For 11 crystals that contain lanthanum, the volume per atom and density were calculated with SevenNet-l3i5 using SevenNet, and the results are collected in the table below. The mean atomic mass is not a calculated result but follows directly from the chemical formula.

| crystal | mean atomic mass (u) | volume per atom (Å³) | density (g/cm³) |
|---|---|---|---|
| La2Si2O7 (Cmc2_1) | 40.54 | 11.66 | 5.773 |
| CaLaAlO4 (I4mm) | 38.57 | 12.32 | 5.196 |
| Ba2LaAg3O6 (P4/mmm) | 69.43 | 18.27 | 6.311 |
| LaScAl2O6 (P-3m1) | 33.38 | 12.03 | 4.610 |
| La6ZnPbC2 (P4/mmm) | 113.01 | 28.70 | 6.539 |
| La2ScRuO6 (P4/mmm) | 51.98 | 13.11 | 6.582 |
| La3LuZr4O14 (R-3m) | 53.66 | 14.29 | 6.236 |
| LaNb2InO7 (I-4m2) | 50.14 | 16.68 | 4.991 |
| LaScAl2O6 (Imm2) | 33.38 | 10.51 | 5.273 |
| KLaNbRuO6 (F-43m) | 46.80 | 12.99 | 5.981 |
| La2MnFeO6 (P4/mmm) | 48.46 | 12.32 | 6.532 |

The largest volume per atom in the table belongs to La6ZnPbC2 (28.70 Å³). The smallest volume per atom belongs to LaScAl2O6 (Imm2) (10.51 Å³). Crystals with a higher mean atomic mass tend, on the whole, to have a larger volume per atom as well. One departure from the trend involves La2Si2O7 and CaLaAlO4. The mean atomic mass is 40.54 u for La2Si2O7 and 38.57 u for CaLaAlO4, whereas the volume per atom is 11.66 Å³ and 12.32 Å³ respectively, so the volume per atom of La2Si2O7 is smaller despite its higher mean atomic mass.